# Mean nearest-neighbour distance, surface energy and work function computed for a set of films with (110) faces

Below are calculated mean nearest-neighbour distance, surface energy and work function for 14 films with (110) faces. The method throughout is PBEsol, and the code is the unnamed code.

| crystal | crystal structure | film | mean nearest-neighbour distance (Å) | surface energy (J/m²) | work function (eV) |
|---|---|---|---|---|---|
| In(110) | bcc | 15.8 Å | 3.1932 | 0.44 | 4.0 |
| LaBi2(110) | Cmce | 4.6 Å | 3.1029 | 0.52 | 4.1 |
| Ti2ZnSn(110) | Pmmm | 7.1 Å | 2.7555 | 1.41 | 4.2 |
| Ta8Co(110) | I4/mmm | 20.3 Å | 2.7279 | 2.73 | 4.9 |
| Mo(110) | bcc | 19.9 Å | 2.6755 | 3.08 | 4.7 |
| W4Mo3(110) | I4/mmm | 8.9 Å | 2.6542 | 3.41 | 4.8 |
| Fe2CoNi2(110) | I4/mmm | 5.2 Å | 2.4325 | 2.79 | 4.9 |
| AlNiCu2(110) | F-43m | 10.1 Å | 2.4301 | 1.84 | 4.9 |
| Ni(110) | fcc | 18.4 Å | 2.4135 | 2.70 | 4.6 |
| FeCo(110) | CsCl type | 5.9 Å | 2.3887 | 2.70 | 5.0 |
| V5S4(110) | I4/m | 18.8 Å | 2.3182 | 1.08 | 3.6 |
| Zr2AsN(110) | P4/mmm | 5.0 Å | 2.2948 | 0.14 | 3.8 |
| Nb5CN4(110) | I4/m | 14.8 Å | 2.1047 | 1.82 | 3.3 |
| TiVC2(110) | P4/mmm | 4.2 Å | 2.0421 | 1.83 | 3.8 |

The surface energy ranges from 0.14 J/m² for Zr2AsN(110) up to 3.41 J/m² for W4Mo3(110). If you sort by work function, you will see the surface energy climb along with it for most of the crystals, though not for every one.

For In(110) and Nb5CN4(110) the rule breaks down. The work function is 4.0 eV for In(110) and 3.3 eV for Nb5CN4(110), while the surface energy is 0.44 J/m² for In(110) and 1.82 J/m² for Nb5CN4(110), so the surface energy of In(110) is lower. The 3 crystals that contain cobalt have a mean surface energy of 2.74 J/m². The others average 1.66 J/m².